The volume per atom and density given here for 14 crystals that contain cobalt were obtained by calculation, using EAM as implemented in LAMMPS 22 Jul 2025. Please keep in mind that the mean atomic mass follows from the formula alone and did not come out of the calculations.

\begin{tabular}{lrrrr}
\hline
crystal & structure & volume per atom (Å³) & density (g/cm³) & mean atomic mass (u) \\
\hline
FeCoPt2 & R3m & 13.1 & 15.990 & 126.23 \\
Fe6CoPt5 & P4/mmm & 12.5 & 15.146 & 114.12 \\
Fe2Co3Au3 & P-4m2 & 13.4 & 13.626 & 109.92 \\
Co7Pt & Fm-3m & 11.5 & 11.003 & 75.95 \\
Co5AgPd & P2\_1/m & 12.7 & 9.488 & 72.71 \\
Co3Pd & P4/mmm & 12.2 & 9.619 & 70.80 \\
Co6Pd & P-3m1 & 11.8 & 9.264 & 65.72 \\
Zr3AlCo8 & R3m & 13.7 & 7.799 & 64.34 \\
Fe8Co4Ni3Pd & Pmm2 & 11.7 & 8.586 & 60.31 \\
Co2Ni3Cu2 & R3m & 11.2 & 8.896 & 60.15 \\
FeCo7 & Fmmm & 11.2 & 8.685 & 58.55 \\
FeCo3 & Cmmm & 11.2 & 8.613 & 58.16 \\
FeCoNi2 & R3m & 11.3 & 8.536 & 58.04 \\
Fe7Co4Ni3 & Pm & 11.4 & 8.372 & 57.34 \\
\hline
\end{tabular}

Crystals with a higher density mostly have a higher mean atomic mass as well, though not in every case. Compare FeCo3 with Zr3AlCo8. Although FeCo3 has the higher density (8.613 g/cm³, against 7.799 g/cm³ for Zr3AlCo8), its mean atomic mass of 58.16 u is lower than the 64.34 u of Zr3AlCo8. The lower density of Zr3AlCo8 comes from the space its atoms take up. The volume per atom is 13.7 Å³, against 11.2 Å³ for FeCo3, which more than offsets the heavier atoms. FeCoPt2 has the highest density in this set, 15.990 g/cm³, while Zr3AlCo8 has the lowest, 7.799 g/cm³. The mean density is 14.046 g/cm³ for the 3 crystals that contain platinum and 9.226 g/cm³ for all the others.